### Volume per atom and density in a set of crystals of space group P-6m2

The volume per atom and density shown here for 7 crystals of space group P-6m2 were obtained by calculation, with SevenNet-0 as the method and SevenNet as the program. Unlike the other columns, the mean atomic mass needs no calculation beyond the chemical formula.

| crystal | volume per atom (Å³) | density (g/cm³) | mean atomic mass (u) |
|---|---|---|---|
| GeSnO4 | 25.19 | 2.8 | 42.56 |
| HfSiO4 | 23.36 | 3.2 | 45.10 |
| Mg5CdO6 | 12.36 | 3.7 | 27.49 |
| BaSrCo2O6 | 13.09 | 5.6 | 43.88 |
| Be3AlBi2P | 19.88 | 6.0 | 71.85 |
| TiNbCu2 | 15.12 | 7.4 | 66.97 |
| HfNbN2 | 11.47 | 10.8 | 74.85 |

Of all the crystals listed, GeSnO4 has the largest volume per atom (25.19 Å³) and HfNbN2 the smallest (11.47 Å³). If we compare the volume per atom with the density, the one generally rises as the other falls, though not in every case. One exception is Be3AlBi2P compared with Mg5CdO6. Although the volume per atom of Be3AlBi2P is larger, at 19.88 Å³ against 12.36 Å³, its density of 6.0 g/cm³ is higher than the 3.7 g/cm³ of Mg5CdO6. In Be3AlBi2P the atoms occupy more room than in Mg5CdO6, yet Be3AlBi2P is the denser of the two. The heavier average mass of its atoms, 71.85 u against 27.49 u, explains this fully, because density is the mean atomic mass over the volume per atom.